I ran PBEsol calculations in Quantum ESPRESSO for 11 films with (001) faces that contain nitrogen. The table gives their surface energy and mean nearest-neighbour distance.

| crystal | crystal structure | film | surface energy (J/m²) | mean nearest-neighbour distance (Å) |
|---|---|---|---|---|
| Ti4VN5(001) | Immm | 7.4 Å | 3.1 | 2.00 |
| HfTi4N5(001) | Immm | 22.7 Å | 3.0 | 2.08 |
| Nb3CN2(001) | Immm | 4.7 Å | 2.3 | 2.13 |
| Hf3C2N(001) | I4/mmm | 20.6 Å | 2.0 | 2.24 |
| ZrHfN2(001) | I4_1/amd | 4.5 Å | 1.7 | 2.20 |
| ZrN(001) | rock salt | 4.6 Å | 1.6 | 2.22 |
| Zr4HfN5(001) | I4/m | 6.8 Å | 1.6 | 2.20 |
| SiGeN2O(001) | P2_1 | 14.4 Å | 1.6 | 1.70 |
| TiN(001) | rock salt | 18.9 Å | 1.5 | 2.07 |
| Ti3CN2(001) | I4/mmm | 6.4 Å | 1.4 | 2.07 |
| InN(001) | rock salt | 11.6 Å | 0.9 | 2.30 |

InN(001) has the largest mean nearest-neighbour distance in the table, at 2.30 Å. SiGeN2O(001) has the smallest, at 1.70 Å. There is no clear link between surface energy and mean nearest-neighbour distance among these crystals.